Minimum direct gap, density and effective electron mass across crystals of three elements

Minimum direct gap, density and effective electron mass, calculated with PBEsol in VASP, for 10 crystals of three elements. Values are below.

| crystal | structure | minimum direct gap (eV) | density (g/cm³) | electron mass (mₑ) |
|---|---|---|---|---|
| ZnSO4 | I-4 | 5.2 | 2.948 | 0.59 |
| KGaS2 | I-42d | 2.6 | 2.903 | 0.34 |
| BaHfN2 | R3m | 2.2 | 7.370 | 0.37 |
| Li6I3N | P-3m1 | 2.2 | 3.763 | 0.36 |
| Sc2GaN3 | Cm | 1.8 | 4.444 | 0.62 |
| YAlAs2 | P3m1 | 1.3 | 3.973 | 0.12 |
| Sc4InN5 | Immm | 0.7 | 5.276 | 0.29 |
| MgNb2O6 | P2/c | 0.7 | 4.884 | 4.09 |
| HfAlAu | half-Heusler | 0.7 | 11.166 | 0.31 |
| BeCd3O4 | I-42m | 0.4 | 6.471 | 0.10 |

HfAlAu has the highest density in the table, 11.166 g/cm³. KGaS2 has the lowest, 2.903 g/cm³. Where the density is higher, the minimum direct gap is mostly smaller. BaHfN2 is an exception with respect to MgNb2O6. Its density is higher (7.370 g/cm³ against 4.884 g/cm³), but its minimum direct gap is larger (2.2 eV against 0.7 eV). Similar density, different minimum direct gap: ZnSO4 (2.948 g/cm³, 5.2 eV) and KGaS2 (2.903 g/cm³, 2.6 eV).